Point defects in crystals that contain titanium and their calculated density of states near the Fermi level and change in volume per atom

The values in the table come from r2SCAN calculations in VASP and give the density of states near the Fermi level and change in volume per atom of 15 point defects in crystals that contain titanium.

| crystal | crystal structure | defect | DOS within 0.4 eV of the Fermi level (states/eV per atom) | change in volume (%) |
|---|---|---|---|---|
| Ti6CN5 | C2/m | 20% O | 0.40 | 0.6 |
| Ti2Rh | I4/mcm | 25% Ag | 1.46 | 0.9 |
| Ti3Sb | Pm-3n | In-doped, cell of 32 atoms | 1.38 | 0.3 |
| Ti3N2 | R-3c | 25% C | 0.56 | 1.7 |
| TiTa2NbAl12 | Pmmm | Sc-doped, cell of 32 atoms | 0.28 | 1.3 |
| TiN | rock salt | Y-doped, cell of 32 atoms | 0.39 | 3.2 |
| TiCrP | P-62m | 16.7% As | 0.62 | 1.9 |
| Ti3CrN4 | Pm-3m | 6.25% Cl | 0.38 | 4.6 |
| Ti2TaNbRu4 | P4/mmm | 12.5% Hf | 0.74 | 0.9 |
| Ti5NbN6 | P-3m1 | 16.7% C | 0.38 | 1.1 |
| TiAu | P4/nmm | 25% Ag | 0.54 | −0.1 |
| TiWN2 | P3m1 | 6.25% O | 0.47 | 0.1 |
| ZrTi2CN2 | I4mm | S-doped, cell of 30 atoms | 0.32 | 4.0 |
| Ti2AlN | P6_3/mmc | In-doped, cell of 32 atoms | 0.43 | 1.2 |
| TiCo2Sn | Heusler | Al-doped, cell of 32 atoms | 0.28 | −1.4 |

Across the table, the density of states near the Fermi level gives no clear indication of the change in volume per atom. The mean density of states near the Fermi level is 0.42 states/eV per atom among the 8 crystals that contain nitrogen and 0.76 states/eV per atom among the others.